Calculated with TPSS in VASP 6.6.1, the band gap, mean nearest-neighbour distance and density of 14 crystals that contain zinc are set out below. The mean atomic mass requires no calculation, being determined by the formula.

| crystal | structure | band gap (eV) | mean nearest-neighbour distance (Å) | density (g/cm³) | mean atomic mass (u) |
|---|---|---|---|---|---|
| ZnAg3 | Cu3Au type | 0.0 | 2.85 | 9.92 | 97.25 |
| ZnAg | P4/mmm | 0.0 | 2.71 | 9.37 | 86.62 |
| ZnCd3 | Cu3Au type | 0.0 | 3.03 | 8.46 | 100.65 |
| Zn3CdHg2O6 | Cm | 0.0 | 2.06 | 7.67 | 67.14 |
| ZnO | rock salt | 0.8 | 2.15 | 6.82 | 40.69 |
| ZnGa4CdO8 | F-43m | 2.0 | 2.02 | 6.20 | 41.76 |
| ZnGeN2 | P3m1 | 0.0 | 1.88 | 5.86 | 41.51 |
| ZnPbTe2 | P-4m2 | 0.4 | 2.81 | 5.84 | 131.94 |
| Zn3Cd4Te7 | Imm2 | 0.9 | 2.74 | 5.58 | 109.93 |
| SrZnNF | P4/nmm | 1.3 | 2.30 | 5.35 | 46.50 |
| ZnSiN2 | P3m1 | 0.7 | 1.78 | 4.75 | 30.37 |
| ZnCd3S4 | P-43m | 1.4 | 2.45 | 4.50 | 66.36 |
| MgZn2Se3 | P3m1 | 1.6 | 2.49 | 4.47 | 65.33 |
| CdZnS2 | P-4m2 | 1.6 | 2.42 | 4.39 | 60.48 |

The band gaps and densities broadly run in opposite directions: crystals with a larger band gap mostly show a lower density. ZnGa4CdO8 is an exception: its band gap is larger than that of ZnSiN2 (2.0 eV against 0.7 eV), yet its density is higher (6.20 g/cm³ against 4.75 g/cm³).